**Films with (100) faces, maximum atomic spin moment, work function and mean nearest-neighbour distance**

Here are 12 films with (100) faces. Their maximum atomic spin moment, work function and mean nearest-neighbour distance were calculated with PBEsol in the unnamed plane-wave code.

```
crystal,crystal structure,film,max. spin moment of an atom (μB),work function (eV),mean nearest-neighbour distance (Å)
VO2(100),rutile,11.3 Å,1.0,5.72,1.840
Fe4Ni(100),C2/m,5.7 Å,2.8,4.21,2.362
YMnAl(100),P4/nmm,6.3 Å,2.4,3.54,2.566
MnGa2Ni4W(100),–,"8 Å, W at the surface",3.0,4.81,2.472
Mn2Fe3Co4Ni6(100),–,"11 Å, Mn at the surface",3.5,4.35,2.429
MnP(100),Pnma,5.1 Å,2.1,4.95,2.271
LaYMn2As2(100),–,"8 Å, Y at the surface",1.7,3.29,2.502
MnCoF4(100),–,"10 Å, F at the surface",4.2,5.19,2.014
FeCoB2(100),Pmn2_1,4.5 Å,1.6,5.21,1.930
ThMn2Ge2(100),I4/mmm,4.0 Å,2.2,4.24,2.495
FeCo2Ni2(100),C2/m,10.6 Å,2.6,4.74,2.398
Sr2HfRuO6(100),I4/m,8.4 Å,1.0,4.29,2.053
```

The work function and the mean nearest-neighbour distance tend to move in opposite directions: larger work function, smaller mean nearest-neighbour distance. MnGa2Ni4W(100) and Fe4Ni(100) go against this: MnGa2Ni4W(100) has the larger work function (4.81 eV vs 4.21 eV), yet its mean nearest-neighbour distance is larger (2.472 Å vs 2.362 Å). Sr2HfRuO6(100) and FeCo2Ni2(100) go against the trend too. The work function is larger for FeCo2Ni2(100) (4.74 eV against 4.29 eV), but the mean nearest-neighbour distance of FeCo2Ni2(100) is larger (2.398 Å against 2.053 Å). YMnAl(100) has the largest mean nearest-neighbour distance (2.566 Å), VO2(100) the smallest (1.840 Å).